# Band gaps computed for crystals that contain potassium

We used GPAW 26.7.0 with PBE to calculate the band gaps of 6 crystals that contain potassium, and the table summarizes what came out. Before the calculations, the structures were relaxed with a different method, PBEsol. Unlike the other columns, the mean atomic mass comes straight from the chemical formula and was not calculated.

```
crystal            mean atomic mass (u)  band gap (eV)
K2AuBiI6 (Fm-3m)                    125          0.000
K2TaNbO6 (Pm)                        45          1.965
KLaHfTiO6 (F-43m)                    50          2.458
K2TaNbO6 (Amm2)                      45          1.852
KF (rock salt)                       29          6.044
K2TiSb2S6 (P-3)                      51          0.816
```

As a rule, though not in every case, the crystals with a larger band gap are those with a lower mean atomic mass. A counterexample is KLaHfTiO6, whose band gap (2.458 eV) is larger than that of K2TaNbO6 (Amm2) (1.852 eV) but whose mean atomic mass (50 u) is higher than the value for K2TaNbO6 (Amm2) (45 u). Calculated band gaps at the PBE level tend to be smaller than measured ones.